# Summary of Debye temperature and elastic constant C11 for crystals of three elements

For 20 crystals of three elements we calculated the Debye temperature and elastic constant C11 with PET-MAD-S 1.6, running UPET, and the results are summarised below.

| crystal | elastic Debye temperature (K) | C11 (GPa) |
|---|---|---|
| InAu2Pd (P4/mmm) | 158 | 140.35 |
| TaWC (P3m1) | 402 | 473.52 |
| Nb2SeS (P-6m2) | 440 | 203.76 |
| CdIrSi3 (I4mm) | 283 | 150.02 |
| Ga2BSb3 (P3m1) | 292 | 111.12 |
| BaAlSi (P-6m2) | 354 | 124.55 |
| TaVN (P3m1) | 407 | 406.38 |
| TaNbB2 (P-6m2) | 460 | 259.67 |
| Zr4VC5 (R-3m) | 709 | 423.46 |
| GaInN2 (P4/mmm) | 582 | 404.85 |
| Zn5Te4Se (I-4) | 234 | 76.70 |
| ZrAlN2 (R-3m) | 756 | 438.23 |
| Nb2SiC (R-3m) | 487 | 287.00 |
| Ta4NbN5 (P-6m2) | 597 | 547.56 |
| CdGeN2 (R3m) | 393 | 183.81 |
| Sc2GeS (R-3m) | 422 | 135.09 |
| Zn3As2P4 (P-43m) | 273 | 104.02 |
| Li3TlSe3 (Pm-3m) | 246 | 76.27 |
| TiCu4Pt (F-43m) | 370 | 254.99 |
| TaAlRu2 (Heusler) | 435 | 404.78 |

Ta4NbN5 has the highest elastic constant C11 in the table (547.56 GPa), and Li3TlSe3 the lowest elastic constant C11 (76.27 GPa). The elastic constant C11 generally follows the Debye temperature: where one is higher, the other is usually higher. Compare Nb2SiC and TaWC: 487 K against 402 K for the Debye temperature, but 287.00 GPa against 473.52 GPa for the elastic constant C11, so the elastic constant C11 of Nb2SiC is lower despite its higher Debye temperature. For Nb2SeS and TaAlRu2 the Debye temperature is almost equal (440 K, 435 K), whereas the elastic constant C11 is 203.76 GPa for one and 404.78 GPa for the other. Splitting the table, the 5 crystals that contain tantalum give a mean elastic constant C11 of 418.38 GPa, the remainder 207.61 GPa.